Crystals that contain scandium, maximum zone-centre phonon frequencies without LO shift

Computed with SevenNet-0 (SevenNet 0.13.0): maximum zone-centre phonon frequencies without LO shift for 8 crystals that contain scandium. The mean atomic mass is not a computed result, it follows from the formula.

```json
[
  {"crystal": "ScNiGe", "structure": "P-62m", "mean atomic mass (u)": 59, "max. phonon at Γ, no LO shift (cm⁻¹)": 233.2},
  {"crystal": "LiSc2Ir", "structure": "Heusler", "mean atomic mass (u)": 72, "max. phonon at Γ, no LO shift (cm⁻¹)": 325.5},
  {"crystal": "Sc2Zr2O7", "structure": "Fd-3m", "mean atomic mass (u)": 35, "max. phonon at Γ, no LO shift (cm⁻¹)": 789.4},
  {"crystal": "Sc3O", "structure": "P6_322", "mean atomic mass (u)": 38, "max. phonon at Γ, no LO shift (cm⁻¹)": 264.7},
  {"crystal": "Y6ScInN8", "structure": "C2/m", "mean atomic mass (u)": 50, "max. phonon at Γ, no LO shift (cm⁻¹)": 546.4},
  {"crystal": "KScTi2O6", "structure": "I-42m", "mean atomic mass (u)": 28, "max. phonon at Γ, no LO shift (cm⁻¹)": 755.9},
  {"crystal": "Sc6GaN7", "structure": "C2/m", "mean atomic mass (u)": 31, "max. phonon at Γ, no LO shift (cm⁻¹)": 655.6},
  {"crystal": "YSc6InN8", "structure": "C2/m", "mean atomic mass (u)": 37, "max. phonon at Γ, no LO shift (cm⁻¹)": 600.4}
]
```

Sc2Zr2O7 tops the table in maximum zone-centre phonon frequency without LO shift with 789.4 cm⁻¹, while ScNiGe sits at the bottom with 233.2 cm⁻¹. Where the maximum zone-centre phonon frequency without LO shift is higher, the mean atomic mass is mostly lower. An exception: LiSc2Ir has a higher maximum zone-centre phonon frequency without LO shift than ScNiGe (325.5 cm⁻¹, 233.2 cm⁻¹), and still its mean atomic mass is higher (72 u, 59 u).